The values of ionisation energy, electron affinity and band gap in this table are calculated, not measured. They come from vdW-DF2 runs in SIESTA for 10 films that contain indium. The crystal structures had been relaxed with PBEsol before these calculations.

| crystal | crystal structure | film | ionisation energy (eV) | electron affinity (eV) | band gap (eV) |
|---|---|---|---|---|---|
| Ba3In2O6(101) | I4/mmm | 8.2 Å | 4.600 | 3.503 | 1.10 |
| AlIn4Sb5(11-20) | R3m | 9.1 Å | 4.653 | 3.867 | 0.79 |
| GaInSbAs(11-20) | R3m | 6.5 Å | 4.808 | 4.522 | 0.29 |
| AlGaInN3(11-20) | P3m1 | 4.9 Å | 5.376 | 4.604 | 0.77 |
| GaInP2(110) | I-42d | 8.0 Å | 5.477 | 4.100 | 1.38 |
| GaInN2(010) | Cm | 5.0 Å | 5.544 | 4.987 | 0.56 |
| Al2Ga2InP5(11-20) | R3m | 5.9 Å | 5.592 | 4.894 | 0.70 |
| InGaZnO4(11-20) | R3m | 6.6 Å | 6.627 | 4.977 | 1.65 |
| In2O3(001) | C2/m | 6.6 Å | 6.895 | 6.102 | 0.79 |
| In2Ge2O7(110) | C2/m | 10.5 Å | 7.578 | 6.137 | 1.44 |

The ionisation energy is highest for In2Ge2O7(110), with 7.578 eV. It is lowest for Ba3In2O6(101), with 4.600 eV. A larger electron affinity usually goes with a higher ionisation energy here. This is a tendency, not a strict rule. GaInSbAs(11-20) has a larger electron affinity than GaInP2(110), at 4.522 eV against 4.100 eV. Yet its ionisation energy is lower, at 4.808 eV against 5.477 eV. Averaged over the 4 crystals that contain oxygen, the ionisation energy is 6.425 eV. Averaged over all others, it is 5.242 eV.